This table gathers calculated values of formation energy and lattice parameter a for 8 crystals of space group I4mm that contain germanium. The calculations used PBE and were run in SIESTA 5.4.2.

| crystal | formation energy (eV/atom) | a (Å) |
|---|---|---|
| BaNi2SiGe | -0.486 | 4.1956 |
| BaNi2GeSn | -0.387 | 4.3984 |
| TiW2Si5Ge | -0.325 | 3.2403 |
| NbW2Si5Ge | -0.320 | 3.2646 |
| BaInNi2Ge | -0.305 | 4.4382 |
| W2MoSi5Ge | -0.303 | 3.2499 |
| BaNi2GePb | -0.275 | 4.4441 |
| WSiGe | -0.075 | 3.2944 |

The formation energy ranges from -0.486 eV/atom for BaNi2SiGe to -0.075 eV/atom for WSiGe. No clear trend links the formation energy to the lattice parameter a within this table. The 4 crystals that contain nickel have a mean formation energy of -0.363 eV/atom, compared with -0.256 eV/atom for the rest.